**Table of longitudinal speed of sound and elastic constant C33 for crystals of four elements**

This table covers 11 crystals of four elements. For each crystal it gives the longitudinal speed of sound and elastic constant C33. The values come from calculations with PET-OMat-S, run in UPET 0.3.1.

```
crystal      structure  longitudinal speed of sound (km/s)  C33 (GPa)
Ta3NbV2N6          P-6                                 6.9     614.20
Zr2Hf2NbN5      I4/mmm                                 6.5     477.00
Hf6TaC4N3          R3m                                 5.9     445.43
Ti4MoCN4           R3m                                 8.8     440.67
Co2NiSiGe         P3m1                                 6.1     335.49
Mg4SiGeO8         P3m1                                 7.3     316.99
LaAl2BiO6       P4/mmm                                 6.8     315.54
Al3Ga2As4P         R3m                                 5.5     136.70
Zn3Cd2Te2S3        R3m                                 3.9      95.72
MgHg5Te3Se3       P3m1                                 2.8      59.94
GeSn4Te4S          R3m                                 2.7      29.76
```

Among these crystals, the elastic constant C33 is highest for Ta3NbV2N6 (614.20 GPa). It is lowest for GeSn4Te4S (29.76 GPa). Crystals with a higher longitudinal speed of sound mostly have a higher elastic constant C33 as well. Compare Mg4SiGeO8 with Zr2Hf2NbN5. The longitudinal speed of sound is higher for Mg4SiGeO8 (7.3 km/s against 6.5 km/s). The elastic constant C33 is lower for Mg4SiGeO8 (316.99 GPa against 477.00 GPa). This runs against the tendency. Calculations of this kind do not show whether these crystals can be made. Some of them exist only on paper.